We calculated the elastic constant C33 and elastic constant C13 of 16 crystals that contain oxygen with optB88-vdW, using SIESTA, and collect the results in the table below.

| crystal | structure | C33 (GPa) | C13 (GPa) |
|---|---|---|---|
| SiO2 | P4_2/mnm | 667.73 | 168.41 |
| SrCuO2 | P4/mmm | 169.02 | 43.02 |
| WMoO4 | P-6m2 | 80.71 | 21.77 |
| SnO | P4/nmm | 29.37 | 14.39 |
| IrO2 | rutile | 620.01 | 195.92 |
| NaNbO2 | P6_3/mmc | 257.11 | 55.28 |
| Mg3ZnO4 | R-3m | 313.35 | 64.14 |
| ReTcO6 | P4/mmm | 603.25 | 50.84 |
| PbO | P4/nmm | 20.84 | 17.37 |
| GeO2 | P4_2/mnm | 452.99 | 134.66 |
| CuSnO2 | P4mm | 13.53 | 23.87 |
| ZrO2 | P4_2/mnm | 438.14 | 140.60 |
| Li5AgSO2 | P4/mmm | 102.01 | 35.82 |
| TiO2 | P4_2/mnm | 476.82 | 155.07 |
| MgSnO2 | P4mm | 14.96 | 9.61 |
| HfO2 | P4_2/nmc | 292.13 | 61.69 |

With an elastic constant C33 of 667.73 GPa, SiO2 stands at the upper end of the range, while CuSnO2, at 13.53 GPa, marks the lower end. For the majority of entries, a crystal whose elastic constant C13 is higher than that of another also has a higher elastic constant C33. For Mg3ZnO4 and ReTcO6 the trend is reversed: Mg3ZnO4 has the higher elastic constant C13 of the two (64.14 GPa against 50.84 GPa), while its elastic constant C33 is lower (313.35 GPa against 603.25 GPa). A mean elastic constant C33 of 19.29 GPa is found for the 3 crystals that contain tin, and one of 345.70 GPa for all others.